This table holds the ionisation energy, minimum direct gap and electron affinity of 6 single layers. All values were computed in PySCF 2.15.1 at the RPBE+D3(BJ) level. All structures used here come from an earlier relaxation with PBE+D3(BJ).

| crystal | ionisation energy (eV) | minimum direct gap (eV) | electron affinity (eV) |
|---|---|---|---|
| InS | 6.46 | 2.0 | 4.542 |
| Sb2Se3 | 5.24 | 0.9 | 4.393 |
| BiSbTe3 | 5.06 | 1.1 | 4.155 |
| SnS2 | 7.00 | 1.9 | 5.382 |
| ZnCl2 | 7.79 | 4.7 | 3.083 |
| InTe | 5.41 | 1.7 | 3.724 |

Sorting by minimum direct gap roughly sorts by ionisation energy as well, in the same direction. Compare InS and SnS2: the minimum direct gap is 2.0 eV for InS and 1.9 eV for SnS2, while the ionisation energy is 6.46 eV and 7.00 eV. So here the larger minimum direct gap goes with the lower ionisation energy. The minimum direct gap ranges from 0.9 eV for Sb2Se3 up to 4.7 eV for ZnCl2.